We computed the density, volume per atom and effective electron mass of 7 crystals that contain indium with WC in SIESTA. The values are listed below. The mean atomic mass in the table is not a result of the calculations. It follows directly from the chemical formula.

```
crystal       structure  density (g/cm³)  volume per atom (Å³)  electron mass (mₑ)  mean atomic mass (u)
ScInSi2O7            C2              4.2                  11.8                0.53                  29.8
CsInS2           I4/mcm              4.4                  29.4                0.30                  78.0
LiInSe2          Pna2_1              4.4                  26.3                0.21                  69.9
ScZn2Al2InO8         Pm              5.1                  11.1                0.31                  33.7
Sc3InN4           Pm-3m              5.4                  11.7                0.28                  38.2
ZnAlInO4            R3m              5.7                  11.3                0.25                  38.7
AlGaIn2O6            R3              6.5                  10.8                0.22                  42.2
```

The largest volume per atom in the table belongs to CsInS2, with 29.4 Å³, and the smallest volume per atom to AlGaIn2O6, with 10.8 Å³. In most cases, a larger volume per atom goes together with a lower density. A comparison of CsInS2 with ScInSi2O7 runs against this tendency: CsInS2 has a larger volume per atom (29.4 Å³ against 11.8 Å³), and yet its density, 4.4 g/cm³, is higher than the 4.2 g/cm³ of ScInSi2O7. CsInS2 is denser than ScInSi2O7 despite its larger volume per atom. The reason is the mean atomic mass, 78.0 u compared with 29.8 u, and because density is this mass divided by the volume per atom, nothing else is needed to explain it. For the 4 crystals that contain oxygen, the mean volume per atom comes to 11.2 Å³. The other crystals give a mean of 22.5 Å³. The volume per atom hardly distinguishes ScInSi2O7 (11.8 Å³) from Sc3InN4 (11.7 Å³), but the density does: 4.2 g/cm³ against 5.4 g/cm³.